Maximum atomic spin moment and formation energy for crystals of three elements

We calculated the maximum atomic spin moment and formation energy of 11 crystals of three elements with PBE, using CP2K, and the results are listed below. The mean atomic mass does not come out of the calculations but follows from the chemical formula.

| crystal | structure | max. spin moment of an atom (μB) | formation energy (eV/atom) | mean atomic mass (u) |
|---|---|---|---|---|
| MgCuO2 | R-3m | 0.60 | -1.4143 | 30.0 |
| Cr2MoO9 | Cmmm | 0.21 | -1.3957 | 28.7 |
| Rb4MoSe4 | P-43m | 1.68 | -0.8185 | 83.7 |
| Y2TiGe2 | P4/mbm | 1.65 | -0.7437 | 74.2 |
| MnMoSi2 | P2_1 | 2.21 | -0.3478 | 51.8 |
| Fe3NiB4 | Pm | 1.18 | -0.3071 | 33.7 |
| GaFe3N | Pm-3m | 1.90 | -0.1714 | 50.3 |
| MnFe2Pt | I4/mmm | 3.59 | -0.1089 | 90.4 |
| MnAuSi | half-Heusler | 4.21 | -0.0643 | 93.3 |
| Zr2TiZn | R-3m | 1.52 | -0.0403 | 73.9 |
| CrMoC2 | P4/mmm | 2.20 | 0.0962 | 43.0 |

- If you compare pairs of crystals, the one with the higher mean atomic mass mostly also has the larger maximum atomic spin moment.
- An example that breaks the pattern: Rb4MoSe4 (mean atomic mass 83.7 u, maximum atomic spin moment 1.68 μB) and MnMoSi2 (mean atomic mass 51.8 u, maximum atomic spin moment 2.21 μB). Although the mean atomic mass of Rb4MoSe4 is higher, its maximum atomic spin moment is smaller.
- MnAuSi comes out on top in maximum atomic spin moment, at 4.21 μB, while Cr2MoO9 sits at the bottom with 0.21 μB.
- The 3 crystals that contain manganese have a mean maximum atomic spin moment of 3.34 μB. For the others the mean is 1.37 μB.